### Minimum direct gap, ionisation energy and electron affinity in single layers

I calculated the minimum direct gap, ionisation energy and electron affinity of 13 single layers with r2SCAN, using VASP, and the table lists the results. The structures used here had been relaxed beforehand with PBE+D3(BJ), not with the method of the calculations themselves.

| crystal | minimum direct gap (eV) | ionisation energy (eV) | electron affinity (eV) |
|---|---|---|---|
| MgGeBr6 | 1.89 | 7.442 | 5.570 |
| NiO2 | 1.92 | 8.842 | 7.147 |
| GeS2 | 2.05 | 5.878 | 4.011 |
| SnS2 | 2.18 | 7.062 | 5.157 |
| TaVO5 | 2.47 | 9.013 | 6.816 |
| Y2Se3 | 2.90 | 7.068 | 4.658 |
| SbBr3 | 2.94 | 6.899 | 4.133 |
| CdI2 | 3.11 | 6.607 | 3.728 |
| GaS | 3.17 | 6.566 | 3.693 |
| SnO | 3.65 | 5.712 | 2.332 |
| MgIBr | 4.31 | 6.462 | 2.157 |
| MgCdCl4 | 4.95 | 8.296 | 3.375 |
| MgAl2H8 | 5.49 | 8.181 | 2.785 |

I find the largest minimum direct gap for MgAl2H8 and the smallest for MgGeBr6, at 5.49 eV and 1.89 eV respectively. A larger minimum direct gap mostly goes with a smaller electron affinity in this table. TaVO5 has a larger minimum direct gap than GeS2 (2.47 eV against 2.05 eV), yet its electron affinity is larger: 6.816 eV against 4.011 eV.